The formation energies tabulated here were calculated for 14 crystals that contain tellurium. The calculations used PBEsol and were run in GPAW. The mean atomic mass listed here requires no calculation beyond averaging the atomic masses in the formula.

```
crystal         structure  mean atomic mass (u)  formation energy (eV/atom)
CaLuScTe2Se2         P2/m                    96                      -1.582
AlGaTeS2             Pmm2                    58                      -0.713
TaTeS               I-4m2                   114                      -0.700
NaLi2Te3            P-62m                    70                      -0.677
SnPbTeSe              R3m                   133                      -0.398
SnPb3Te2Se2            Cm                   144                      -0.398
ZnPb2TeSe2           Immm                   128                      -0.360
Sn2Pb2Te3Se          C2/m                   139                      -0.354
Sn3TeSeS             I4mm                    99                      -0.352
AlAgTe2              Amm2                    98                      -0.199
GaInNiTe4             I-4                   108                      -0.173
SbAsTe2Se              Cm                   106                      -0.104
ScPb2PTe6           Fm-3m                   126                      -0.019
TeSe          zinc blende                   103                       0.486
```

At 0.486 eV/atom, the formation energy of TeSe exceeds that of every other entry, and at -1.582 eV/atom, the formation energy of CaLuScTe2Se2 is below all the rest. There is no evident trend linking the formation energy to the mean atomic mass across these entries. It should be borne in mind that some of these crystals exist only on paper, as calculations such as these cannot establish whether each can be made.